## Results for crystals that contain gold: maximum atomic spin moment and degree of spin polarisation near the Fermi level

The table lists the maximum atomic spin moment and degree of spin polarisation near the Fermi level of 9 crystals that contain gold, calculated with PBEsol in FLEUR MaX-R8.1. Structure relaxation was done earlier, with PBE. Unlike the other columns, the mean atomic mass needs no calculation and follows from the formula.

```
crystal       structure  max. spin moment of an atom (μB)  mean atomic mass (u)  degree of spin polarisation (%)
MnAu2            I4/mmm                               3.9                149.63                             4.65
FeAuPd6          P4/mmm                               3.4                111.42                            27.71
CrAu4              I4/m                               3.6                167.98                            30.71
MnAuSb     half-Heusler                               4.1                124.56                            33.83
FeAu7             Im-3m                               3.1                179.33                            55.59
Fe2Co3Au3         P-4m2                               3.0                109.92                            64.03
VAu4               I4/m                               1.9                167.76                            69.64
Ni3Au        Cu3Au type                               0.6                 93.26                            78.34
NdAuIrSi3         P-6m2                               3.3                102.95                            85.31
```

At the two ends of the degree of spin polarisation near the Fermi level range are NdAuIrSi3, with 85.31 %, and MnAu2, with 4.65 %. Sorting by degree of spin polarisation near the Fermi level roughly reverses the order by maximum atomic spin moment: a higher degree of spin polarisation near the Fermi level mostly goes with a smaller maximum atomic spin moment. An exception appears with MnAuSb, whose degree of spin polarisation near the Fermi level of 33.83 % exceeds that of FeAuPd6 (27.71 %). Its maximum atomic spin moment, 4.1 μB, is nevertheless larger than that of FeAuPd6, 3.4 μB. A further case is NdAuIrSi3 against Fe2Co3Au3: degree of spin polarisation near the Fermi level of 85.31 % for NdAuIrSi3 and 64.03 % for Fe2Co3Au3, so NdAuIrSi3 has the higher degree of spin polarisation near the Fermi level, whereas the maximum atomic spin moment of NdAuIrSi3 is larger (3.3 μB against 3.0 μB).